Films with (11-20) faces: calculated surface energy and mean nearest-neighbour distance

For this numerical experiment the surface energy and mean nearest-neighbour distance of 11 films with (11-20) faces were calculated with PET-OMAD-S, using UPET 0.3.1, and the results are collected in the following table.

| crystal | crystal structure | film | surface energy (J/m²) | mean nearest-neighbour distance (Å) |
|---|---|---|---|---|
| IrRu(11-20) | WC type | 8.2 Å | 3.5 | 2.573 |
| CuIr(11-20) | WC type | 4.0 Å | 2.6 | 2.469 |
| Ti4Al2CN(11-20) | P-3m1 | 7.6 Å | 2.5 | 2.191 |
| ZnGeN2(11-20) | R3m | 8.1 Å | 1.3 | 1.847 |
| Al2CS(11-20) | R3m | 8.6 Å | 1.3 | 2.004 |
| InN(11-20) | wurtzite | 3.5 Å | 1.2 | 2.053 |
| Ga2CS(11-20) | R3m | 10.5 Å | 1.0 | 2.033 |
| CaLiAlF6(11-20) | P312 | 7.5 Å | 0.7 | 1.823 |
| CaZrBi2(11-20) | R-3m | 4.3 Å | 0.6 | 2.943 |
| Mg2SeS(11-20) | R3m | 18.2 Å | 0.5 | 2.454 |
| Al4Bi2SbP(11-20) | P3m1 | 4.3 Å | 0.4 | 2.544 |

In the present set, the surface energy varies without any clear dependence on the mean nearest-neighbour distance. The surface energy spans a range from 0.4 J/m² for Al4Bi2SbP(11-20) up to 3.5 J/m² for IrRu(11-20).